Listed here are the work function, mean nearest-neighbour distance and surface energy of 7 films with (11-20) faces. Each value was computed with PBE in VASP.

| crystal | crystal structure | film | work function (eV) | mean nearest-neighbour distance (Å) | surface energy (J/m²) |
|---|---|---|---|---|---|
| AlAg(11-20) | WC type | 8.9 Å | 4.08 | 2.719 | 0.85 |
| FeSb(11-20) | NiAs type | 4.0 Å | 4.32 | 2.540 | 0.90 |
| RhAgO2(11-20) | R-3m | 4.7 Å | 4.50 | 2.023 | 1.28 |
| WN(11-20) | WC type | 5.7 Å | 4.47 | 2.110 | 1.64 |
| LiCoO2(11-20) | P6_3mc | 4.3 Å | 4.59 | 1.842 | 1.91 |
| FeCoNi(11-20) | P3m1 | 6.0 Å | 4.82 | 2.391 | 2.12 |
| IrRu(11-20) | R-3m | 6.8 Å | 4.47 | 2.595 | 2.92 |

Of these crystals, FeCoNi(11-20) has the largest work function, at 4.82 eV. AlAg(11-20) has the smallest work function, at 4.08 eV. Most pairs of crystals follow one pattern. The one with the larger work function has the smaller mean nearest-neighbour distance. Not every pair fits. For FeCoNi(11-20) the work function is 4.82 eV, for RhAgO2(11-20) it is 4.50 eV, so FeCoNi(11-20) has the larger work function. Its mean nearest-neighbour distance, 2.391 Å, is still larger than that of RhAgO2(11-20), 2.023 Å.